What follows is a table of 12 films that contain niobium together with their surface energy and mean nearest-neighbour distance, each value calculated with PET-OMAD-S in UPET 0.3.1.

| crystal | crystal structure | film | surface energy (J/m²) | mean nearest-neighbour distance (Å) |
|---|---|---|---|---|
| TaNb3V2N6(10-10) | P-62m | 8.7 Å | 2.772 | 2.0479 |
| TaNbN2(100) | Imm2 | 5.8 Å | 3.287 | 2.0567 |
| Ti2NbN3(001) | I4/mmm | 6.5 Å | 1.337 | 2.0880 |
| TaNbC(11-20) | P3m1 | 6.2 Å | 3.375 | 2.1041 |
| TaNbC2(110) | P4/mmm | 6.7 Å | 1.586 | 2.1622 |
| Nb2AlC(11-20) | P6_3/mmc | 4.6 Å | 2.666 | 2.2545 |
| NbPS(001) | Immm | 6.0 Å | 1.471 | 2.4275 |
| NbPdSi(001) | Pnma | 14.8 Å | 2.336 | 2.4923 |
| Nb2AsP(100) | Imm2 | 10.2 Å | 2.486 | 2.4927 |
| NbSi2(0001) | P6_222 | 8.8 Å | 2.134 | 2.5426 |
| NbWSi2Ge2(010) | Cm | 4.9 Å | 2.192 | 2.5627 |
| NbW(100) | Cmmm | 9.7 Å | 3.325 | 2.6935 |

Among all entries, NbW(100) shows the largest mean nearest-neighbour distance and TaNb3V2N6(10-10) the smallest mean nearest-neighbour distance, with values of 2.6935 Å and 2.0479 Å respectively. Within this set of crystals, the mean nearest-neighbour distance does not depend on the surface energy in any evident manner.